For each of 9 films with (010) faces, the table records the net spin moment per atom, density of states near the Fermi level and work function as calculated with PBE in VASP.

| crystal | crystal structure | film | net moment per atom (μB) | DOS within 0.2 eV of the Fermi level (states/eV per atom) | work function (eV) |
|---|---|---|---|---|---|
| Fe3Sb4P2(010) | – | 10 Å, P at the surface | 0.13 | 0.645 | 4.63 |
| Ti2CrN3(010) | Immm | 8.4 Å | 0.39 | 0.360 | 3.37 |
| NbMn(010) | Cmmm | 4.5 Å | 0.43 | 1.125 | 4.35 |
| CrSb2(010) | Pnnm | 6.9 Å | 1.15 | 0.598 | 4.67 |
| Ti2Fe3Co5(010) | – | 10 Å, Ti at the surface | 1.29 | 1.012 | 4.25 |
| Fe2CoPt(010) | Immm | 6.4 Å | 2.00 | 1.059 | 4.98 |
| Fe6CoPd(010) | – | 8 Å, Pd at the surface | 2.24 | 0.934 | 4.84 |
| Fe4Ni(010) | Fmmm | 4.0 Å | 2.31 | 1.192 | 4.69 |
| Fe3Co(010) | Cmmm | 8.1 Å | 2.42 | 0.890 | 4.79 |

Crystals with a larger work function tend to have a larger net spin moment per atom as well, although the relation is not strict. The tendency does not hold for Fe3Sb4P2(010) and Ti2Fe3Co5(010). With a work function of 4.63 eV, Fe3Sb4P2(010) exceeds Ti2Fe3Co5(010) (4.25 eV), while its net spin moment per atom of 0.13 μB is smaller than the 1.29 μB of Ti2Fe3Co5(010).

CrSb2(010) and Fe4Ni(010) have almost the same work function (4.67 eV and 4.69 eV), but their net spin moments per atom differ clearly: 1.15 μB against 2.31 μB. Crystals that contain iron, 6 in number, show a mean work function of 4.70 eV, compared with 4.13 eV for the rest. The work function is largest for Fe2CoPt(010) and smallest for Ti2CrN3(010), the two values being 4.98 eV and 3.37 eV.